**Sheets that contain vanadium: net spin moment per atom and density of states near the Fermi level**

We calculated net spin moment per atom and density of states near the Fermi level for 6 sheets that contain vanadium with LDA, running FLEUR MaX-R8.1. The values follow. Structures come from an earlier relaxation with PBE+D3(BJ).

| crystal | form | net moment per atom (μB) | DOS within 0.2 eV of the Fermi level (states/eV per atom) |
|---|---|---|---|
| VTeSe | single layer | 0.25 | 0.72 |
| HfVS4 | 2 layers | 0.12 | 0.60 |
| VTe2 | 3 layers | 0.04 | 0.85 |
| VS2 | turned 180°, S over V | 0.04 | 0.94 |
| VSe2 | 4 layers | 0.00 | 0.77 |
| VInSe4 | single layer | 0.00 | 0.65 |

In these data, net spin moment per atom does not follow density of states near the Fermi level in any clear way.